This table collects defect formation energy, outward shift of the neighbours and maximum shift of a host atom for 6 point defects in crystals that contain zirconium, each calculated with PET-OMat-S in UPET.

```
crystal    crystal structure                                                     defect  defect formation energy (eV)  mean outward shift of neighbours (Å)  max. shift of a host atom (Å)
Zr3HfN4               I4/mmm                        Zr-on-Hf antisite, cell of 32 atoms                           0.0                                 0.041                          0.044
Zr3Au                  Pm-3n                               Au vacancy, cell of 31 atoms                           2.2                                 0.018                          0.019
Zr3Hf                  P-6m2                               Hf vacancy, cell of 35 atoms                           2.4                                 0.017                          0.059
Zr2Co2SbP                R3m  Co vacancy (next to 1 P, 3 Sb and 4 Zr), cell of 23 atoms                           1.2                                -0.035                          0.164
ZrSiO4                I4_1/a                        Si-on-Zr antisite, cell of 24 atoms                           6.2                                -0.047                          0.357
CaZrPt6               P4/mmm                               Ca vacancy, cell of 31 atoms                           3.5                                -0.094                          0.133
```

Of all entries, the Zr-on-Hf antisite in Zr3HfN4 has the largest outward shift of the neighbours (0.041 Å) and the Ca vacancy in CaZrPt6 the smallest (-0.094 Å). Crystals with a higher defect formation energy mostly have a smaller outward shift of the neighbours. The Au vacancy in Zr3Au and the Co vacancy in Zr2Co2SbP go against this: the Au vacancy in Zr3Au has the higher defect formation energy of the two (2.2 eV against 1.2 eV), yet its outward shift of the neighbours is larger, 0.018 Å against -0.035 Å. Each defect is neutral, and atoms added or removed are exchanged with the pure elements.